Crystals of space group P-6m2, with calculated mean nearest-neighbour distance, density and formation energy

This entry gives mean nearest-neighbour distance, density and formation energy for 15 crystals of space group P-6m2. The values come from PET-OMat-S calculations in UPET 0.3.1.

```
crystal     mean nearest-neighbour distance (Å)  density (g/cm³)  formation energy (eV/atom)
K3Li3Bi2                                   3.25            3.289                     -0.2739
Na2LiCuSe2                                 2.66            3.707                     -0.8635
SrAlGe                                     2.81            4.022                     -0.4664
Al3Ru                                      2.61            4.896                     -0.2041
Ti5C2N3                                    2.17            4.971                     -0.9478
Al5Co3Ru2                                  2.56            6.159                      0.0503
Pd3Si2                                     2.50            7.886                     -0.3844
VTl2CS                                     2.50            8.198                      0.2876
TiWC2                                      2.08            8.800                     -0.3605
FeCo9                                      2.47            9.026                      0.0153
Co2Pd2SiGe                                 2.46            9.031                     -0.1899
In2Ni3Cu                                   2.54            9.072                      0.0094
HfSiN2                                     2.13            9.512                     -0.4160
CrWN2                                      2.14           11.448                     -0.4103
Ta4NbN5                                    2.24           13.404                     -1.1863
```

There is a tendency here. Crystals with a larger mean nearest-neighbour distance usually have a lower density. In2Ni3Cu goes against this: its mean nearest-neighbour distance is larger than that of Ti5C2N3 (2.54 Å against 2.17 Å), yet its density is higher (9.072 g/cm³ against 4.971 g/cm³). For mean nearest-neighbour distance, the top value is 3.25 Å, for K3Li3Bi2. The bottom value is 2.08 Å, for TiWC2.